For 9 point defects in crystals that contain antimony, the defect formation energy, maximum shift of a host atom and density of states near the Fermi level were calculated with r2SCAN using VASP 6.6.1. The results are given in the table below.

```
crystal,crystal structure,defect,defect formation energy (eV),max. shift of a host atom (Å),DOS within 0.4 eV of the Fermi level (states/eV per atom)
Ru3Sb,Cu3Au type,"Ru-on-Sb antisite, cell of 32 atoms",-2.2,0.1,1.317
Li3Sb,Cu3Au type,"Li-on-Sb antisite, cell of 32 atoms",-1.8,0.5,0.239
LiMgSb,half-Heusler,"Li vacancy, cell of 23 atoms",0.5,0.5,0.244
MgCuSb,half-Heusler,"Mg vacancy, cell of 23 atoms",1.0,0.1,0.206
AlInSbAs,R3m,"In-on-As antisite, cell of 28 atoms",1.1,0.3,0.400
PtSb2,Pa-3,"Sb-on-Pt antisite, cell of 24 atoms",1.6,0.2,0.242
AgSbTe2,R-3m,"Te vacancy, cell of 27 atoms",1.7,0.3,0.230
SrHfSb2,R-3m,"Sb vacancy, cell of 27 atoms",3.3,0.2,0.343
Zr4GeSb7,Pm,"Sb interstitial, cell of 25 atoms",5.6,2.2,0.371
```

Among these crystals, the density of states near the Fermi level reached its maximum of 1.317 states/eV per atom for the Ru-on-Sb antisite in Ru3Sb and its minimum of 0.206 states/eV per atom for the Mg vacancy in MgCuSb. The data gave no indication that the maximum shift of a host atom and the density of states near the Fermi level were related.